# Worked example: band gaps of crystals with the zinc-blende structure

Using Elk 10.4.9 at the PBE+SOC level, we computed the band gaps of 11 crystals with the zinc-blende structure. The table collects these results. The crystal structures had been relaxed with PBEsol before these calculations. The mean atomic mass in the table is not a result of the calculations. It follows from the formula alone.

```
crystal,band gap (eV),mean atomic mass (u)
InSb,0.000,118
GaSb,0.000,96
CdSe,0.475,96
InAs,0.000,95
AlSb,1.024,74
InP,0.626,73
ZnSe,1.224,72
BeTe,1.668,68
InN,0.000,64
ZnS,2.196,49
BeSe,2.473,44
```

Split the table into the 4 crystals that contain indium and the rest. The mean band gap is 0.157 eV in the first group and 1.294 eV in the second. Compare the mean atomic mass with the band gap: where the first is higher, the second is usually smaller. Compare AlSb with InN. Although AlSb has the higher mean atomic mass of the two (74 u against 64 u), its band gap of 1.024 eV is larger than the 0.000 eV of InN.